Point defects in crystals that contain germanium: distance to the site's neighbours and change in volume per atom

The table lists the distance to the site's neighbours and change in volume per atom of 12 point defects in crystals that contain germanium, calculated with PET-OMAD-S in UPET.

| crystal | crystal structure | defect | mean distance to neighbours (Å) | change in volume (%) |
|---|---|---|---|---|
| Pt4SiGe | C2/m | In-doped, cell of 24 atoms | 2.656 | 3.03 |
| GeO2 | rutile | 6.25% F | 2.066 | 2.11 |
| Si3GeSn2 | P3m1 | 12.5% Bi | 2.744 | 1.37 |
| Si9Ge2C | P3m1 | In-doped, cell of 36 atoms | 2.494 | 0.92 |
| GePb2C | R3m | N-doped, cell of 28 atoms | 2.413 | 0.83 |
| Ge | P6_3/mmc | 2.08% Al, +2.4% biaxial strain in the (0001) plane | 2.489 | 0.14 |
| Si5GeC4 | Cm | 8.33% N | 1.932 | -0.25 |
| SiGe5C6 | P31m | N-doped, cell of 36 atoms | 1.998 | -0.37 |
| SiGe | wurtzite | P-doped, cell of 48 atoms | 2.343 | -0.56 |
| WSiGe | I4mm | 11.1% V | 2.630 | -0.57 |
| Ge3Sn | Fmm2 | As-doped, cell of 32 atoms | 2.549 | -0.83 |
| GeSn | zinc blende | Ga-doped, cell of 32 atoms | 2.466 | -1.53 |

Here the change in volume per atom does not follow the distance to the site's neighbours in any obvious way.